## Calculated density and volume per atom of crystals that contain zinc

This table gives the density and volume per atom of 14 crystals that contain zinc. The values come from PBEsol calculations run in GPAW. The mean atomic mass follows directly from the formula of each crystal.

| crystal | density (g/cm³) | mean atomic mass (u) | volume per atom (Å³) |
|---|---|---|---|
| ZnMoO3 (R-3) | 6.61 | 42 | 10.5 |
| Mg2ZnCdO4 (P4/mmm) | 5.68 | 36 | 10.6 |
| V2ZnO6 (C2/m) | 4.45 | 29 | 10.9 |
| ZnCu5 (P-3m1) | 9.01 | 64 | 11.8 |
| Mn3ZnAl5Cu3 (P4mm) | 6.02 | 46 | 12.8 |
| MgZnSn2O4 (Cmmm) | 6.01 | 49 | 13.5 |
| V2ZnAl (P4/mmm) | 5.96 | 49 | 13.5 |
| ZnPt (CsCl type) | 15.52 | 130 | 13.9 |
| LiZn (I4_1/amd) | 4.30 | 36 | 14.0 |
| LiZnAg2 (P4/mmm) | 8.00 | 72 | 14.9 |
| ScZnAu6 (P4/mmm) | 15.66 | 162 | 17.1 |
| LiScZn4Ge4 (P4mm) | 5.67 | 60 | 17.7 |
| ZnHg3 (Fm-3m) | 12.89 | 167 | 21.5 |
| ZnHg3S4 (P-43m) | 6.94 | 99 | 23.8 |

Among these crystals, the volume per atom is largest for ZnHg3S4 (23.8 Å³). It is smallest for ZnMoO3 (10.5 Å³). Crystals with a higher mean atomic mass mostly have a larger volume per atom as well. This is a tendency, and exceptions occur. Against the trend, the volume per atom of ZnCu5 is smaller than that of LiZn, at 11.8 Å³ against 14.0 Å³. This holds although the mean atomic mass of ZnCu5 is higher, at 64 u against 36 u. Among the crystals, 4 contain oxygen. Their mean volume per atom is 11.4 Å³, against 16.1 Å³ for the rest.